**Outward shift of the neighbours, maximum shift of a host atom and defect formation energy of silicon vacancies**

For 13 silicon vacancies I computed the outward shift of the neighbours, maximum shift of a host atom and defect formation energy using SevenNet-l3i5 as implemented in SevenNet. The values are collected below.

```
crystal	crystal structure	defect	mean outward shift of neighbours (Å)	max. shift of a host atom (Å)	defect formation energy (eV)
Si4GeSn3	P3m1	Si vacancy (site 3 of 4), cell of 31 atoms	-0.549	2.0	1.21
Si7Sn5	P3m1	Si vacancy (site 2 of 7), cell of 35 atoms	-0.340	0.4	1.24
NdRh2Si2	I4/mmm	Si vacancy, cell of 24 atoms	0.042	0.1	2.49
Si2GeN4	Pm	Si vacancy (site 4 of 4), cell of 27 atoms	0.449	0.9	10.13
ZrBeSi	P6_3/mmc	Si vacancy, cell of 23 atoms	-0.117	0.1	2.56
Si3Ge3N8	R3	Si vacancy, cell of 27 atoms	0.182	0.3	10.08
MgZnSi2N4	Pc	Si vacancy (site 2 of 2), cell of 31 atoms	0.209	0.3	11.29
SnSiO4	Cmmm	Si vacancy, +2% biaxial strain in the (001) plane, cell of 23 atoms	0.247	0.4	12.86
NbSiC2	R3m	Si vacancy, cell of 27 atoms	0.441	0.5	4.16
Si3SnO8	Cmmm	Si vacancy (site 1 of 2), cell of 23 atoms	0.196	0.3	12.90
PdPtSi	Amm2	Si vacancy (next to 5 Pd and 4 Pt), cell of 35 atoms	-0.026	0.2	1.93
Sc4Ir7Si6	Im-3m	Si vacancy, cell of 33 atoms	0.105	0.3	2.58
HfPtSi	Pnma	Si vacancy, cell of 23 atoms	-0.077	0.1	1.94
```

I see the outward shift of the neighbours and the defect formation energy rising together in most cases: a crystal with a larger outward shift of the neighbours usually has a higher defect formation energy. An exception I find is the Si vacancy in Si2GeN4, whose outward shift of the neighbours (0.449 Å) is larger than that of the Si vacancy in Si3SnO8 (0.196 Å) while its defect formation energy (10.13 eV) is lower than that of the Si vacancy in Si3SnO8 (12.90 eV). I treat the defects as neutral and give their energies for atoms exchanged with the pure elements.